## Crystals that contain arsenic with their calculated minimum direct gaps

This table gives calculated minimum direct gaps for 16 crystals that contain arsenic. The method is HSE06@PBE, and the calculations were done in GPAW 26.7.0. The crystal structures were relaxed beforehand with PBEsol. The mean atomic mass is given for reference. It is derived from the formula, not computed.

```
crystal       structure  minimum direct gap (eV)  mean atomic mass (u)
Bi3AsS3             R3m                     2.05                   114
Cs3As5O9           P31m                     4.35                    54
In6AsPO8            P23                     0.62                    58
BiAsO4           I4_1/a                     4.42                    58
Al5InAs6           P31m                     2.25                    58
KAsO2              R-3m                     2.91                    37
Au3AsS3             R3c                     2.21                   109
Cs3As2Cl9         P-3m1                     3.22                    62
Na3AsSe4        P-42_1c                     1.27                    57
Al3Ga2Sb2As3         Cm                     1.65                    69
Al4As3P            Pmm2                     2.07                    45
Al8As5P3             Pm                     2.03                    43
SrZnAsI            Pmm2                     2.16                    89
Al2GaInSbAs3       Amm2                     1.12                    73
Al2Ga2SbAs3         R3m                     1.02                    67
CaMgAsI            Pmm2                     2.11                    67
```

- Knowing the minimum direct gap of a crystal here says little about its mean atomic mass.
- Bi3AsS3 and Al8As5P3 have nearly the same minimum direct gap, 2.05 eV and 2.03 eV, but clearly different mean atomic masses: 114 u and 43 u.
- Of the crystals listed, 3 contain gallium. Their mean minimum direct gap is 1.26 eV, while the remaining crystals average 2.44 eV.